The following table holds volume per atom, maximum atomic spin moment and formation energy of 14 crystals that contain vanadium, as computed with PBE+U in VASP 6.6.1. The mean atomic mass follows from the formula of each crystal and is no output of the calculations.

```
crystal	volume per atom (Å³)	max. spin moment of an atom (μB)	mean atomic mass (u)	formation energy (eV/atom)
VAlFeO4 (Imma)	10.7	3.71	28	-2.59
VCdFeO4 (Pnma)	11.1	4.28	40	-1.88
V8MnHg3O16 (Pm)	12.5	4.58	47	-2.09
La4MgV3O12 (P-1)	12.5	1.86	46	-3.33
VCrAg2O4 (P2/c)	12.8	2.93	48	-1.72
VTlW2O8 (Imma)	12.9	1.86	63	-2.11
K3VB2O6 (Pnnm)	13.3	1.89	24	-2.46
Na2V3CoO10 (Pm)	13.6	2.89	26	-2.14
Sr3VCrO6 (C2/c)	13.6	2.87	42	-2.87
Ca2VOF6 (Cc)	14.4	1.04	26	-3.63
Sr2ScVO5 (Ima2)	14.9	1.88	39	-3.20
VAgOF4 (P2_1/c)	15.5	0.00	36	-2.38
Ba2SrV2O8 (R3m)	15.8	0.00	46	-3.03
VTl3F8 (Cmcm)	21.6	0.00	68	-2.49
```

We see a general tendency for a larger volume per atom to go with a smaller maximum atomic spin moment. Na2V3CoO10 and La4MgV3O12 do not fit the tendency. With the larger volume per atom (13.6 Å³ against 12.5 Å³), Na2V3CoO10 still has the larger maximum atomic spin moment (2.89 μB against 1.86 μB).

Averaged over the 3 crystals that contain fluorine, the volume per atom is 17.2 Å³, against 13.1 Å³ for the rest. The volume per atom spans from 10.7 Å³ for VAlFeO4 to 21.6 Å³ for VTl3F8.